# Substitution energy and distance to the site's neighbours of point defects in crystals that contain indium

For 9 point defects in crystals that contain indium we calculated the substitution energy and distance to the site's neighbours with rev-vdW-DF2, using VASP. The results are collected in the table below.

| crystal | crystal structure | defect | substitution energy (eV) | mean distance to neighbours (Å) |
|---|---|---|---|---|
| InBr | Cmcm | Cl-doped, cell of 24 atoms | -0.153 | 3.13 |
| InSe | P6_3/mmc | Sr-doped, cell of 32 atoms | -0.642 | 3.00 |
| In2TeSe | P6_3mc | Pb-doped, cell of 32 atoms | 0.857 | 2.99 |
| GaInSe2 | P3m1 | Bi-doped, cell of 32 atoms | 1.925 | 2.93 |
| InI | Cmcm | S-doped, cell of 24 atoms | 1.180 | 2.88 |
| GaIn3Te2Se2 | P3m1 | Sb-doped, cell of 32 atoms | 1.196 | 2.80 |
| MgIn2Se4 | R-3m | Ag-doped, cell of 28 atoms | 2.992 | 2.74 |
| GaIn3Se4 | P3m1 | Hg-doped, cell of 32 atoms | 0.961 | 2.73 |
| GaInSeS | R3m | N-doped, cell of 32 atoms | 2.737 | 2.14 |

Broadly speaking, the substitution energy and the distance to the site's neighbours move in opposite directions: where the former is higher, the latter is usually smaller. Bi-doped GaInSe2 and Hg-doped GaIn3Se4 depart from this pattern: with 1.925 eV against 0.961 eV, Bi-doped GaInSe2 has the higher substitution energy, yet its distance to the site's neighbours of 2.93 Å is larger than the 2.73 Å found for Hg-doped GaIn3Se4. Values of the substitution energy range from -0.642 eV for Sr-doped InSe to 2.992 eV for Ag-doped MgIn2Se4. The defects are neutral, and their energies are for atoms exchanged with the pure elements.